Crystals of three elements compared by volume per atom and density

Calculations with LDA, run in CP2K 2026.2, supplied the volume per atom and density of the 10 crystals of three elements collected in the table below. The mean atomic mass listed in the table is not a result of the calculations. It follows directly from the chemical formula.

```
crystal    structure  mean atomic mass (u)  volume per atom (Å³)  density (g/cm³)
ScAl3N4           Cm                 22.74                11.027              3.4
Al4AsN3        P-43m                 28.11                12.666              3.7
LaSn2O6        I-42m                 52.48                13.849              6.3
Si3Ge3C2        P3m1                 40.77                14.842              4.6
Ga2AsN           R3m                 57.09                16.358              5.8
ZrTiSe4         P2/c                 75.83                22.620              5.6
Si4Ge7Sn5       P3m1                 75.89                24.417              5.2
SiSeS           Ima2                 46.37                24.621              3.1
CdHg2S3         Imm2                101.63                24.648              6.8
AlIn2As3       I-4m2                 80.23                25.710              5.2
```

At one end of the range stands CdHg2S3, whose density of 6.8 g/cm³ is the highest here. At the other end is SiSeS, with 3.1 g/cm³. There is a general trend linking the two properties. Crystals whose mean atomic mass is higher mostly have a density that is higher too. The trend does not always hold. AlIn2As3 has a higher mean atomic mass than LaSn2O6 (80.23 u against 52.48 u), yet its density is lower: 5.2 g/cm³ compared with 6.3 g/cm³. At first sight it seems odd that AlIn2As3 is the less dense of the two, since its atoms are heavier than those of LaSn2O6. The explanation lies in space: each atom of AlIn2As3 takes up 25.710 Å³ on average, against 13.849 Å³ for LaSn2O6, and that more than offsets the extra mass. Also at odds with the trend are Si4Ge7Sn5 and Ga2AsN. The mean atomic mass of Si4Ge7Sn5 is higher (75.89 u against 57.09 u for Ga2AsN), and yet Ga2AsN shows a density of 5.8 g/cm³ while that of Si4Ge7Sn5 is 5.2 g/cm³, so it is Si4Ge7Sn5 whose density is lower. The atoms of Si4Ge7Sn5 are heavier than those of Ga2AsN, yet Si4Ge7Sn5 comes out less dense. This is entirely down to the room they occupy, a volume per atom of 24.417 Å³ as opposed to 16.358 Å³ for Ga2AsN. Among the 3 entries that contain aluminium, the mean density is 4.1 g/cm³, while for the others it is 5.3 g/cm³.